Band gaps for a set of crystals of two elements

For 6 crystals of two elements, the band gaps were calculated with the unnamed plane-wave code at the r2SCAN+D4 level and are given in the table. The crystal structures had been relaxed with PBE+D3(BJ) before these calculations. The mean atomic mass is not a result of the calculations. It follows directly from the chemical formula.

```
crystal,band gap (eV),mean atomic mass (u)
CdTe5 (Pmna),0.000,125.07
Sb2Se3 (C2/m),0.395,96.09
CdSe5 (Pmn2_1),0.573,84.54
As2Se3 (C2/m),0.608,77.35
Sb2S3 (C2/m),1.058,67.94
CdS5 (Pmn2_1),1.159,45.45
```

Of all crystals in the table, CdS5 has the largest band gap, at 1.159 eV. CdTe5 has the smallest, at 0.000 eV. The order of the crystals by band gap is the reverse of their order by mean atomic mass, without exception.